### Worked example with crystals of three elements: volume per atom and maximum atomic spin moment

The table below lists the volume per atom and maximum atomic spin moment of 11 crystals of three elements, all calculated with HSE06 in the unnamed plane-wave code.

| crystal | structure | volume per atom (Å³) | max. spin moment of an atom (μB) |
|---|---|---|---|
| InFe2Pb | Imm2 | 20.2 | 3.015 |
| CoNiS2 | R-3m | 16.3 | 0.882 |
| MnZnF6 | Fm-3m | 13.9 | 2.641 |
| MgMnF6 | Fm-3m | 13.5 | 2.622 |
| SrCo2O3 | Cmmm | 13.1 | 0.934 |
| Ca2Cr2O5 | P4/mmm | 11.9 | 2.453 |
| MoSnO4 | I4_1md | 11.7 | 1.304 |
| CrCo2Ge | Heusler | 11.5 | 2.395 |
| V2WO6 | P4_2/mnm | 10.6 | 1.650 |
| CoAs2O6 | P-31m | 9.9 | 2.757 |
| Mn4C3O | R-3m | 9.5 | 3.707 |

Within this table, knowing the volume per atom of a crystal does not help to predict its maximum atomic spin moment in any clear way.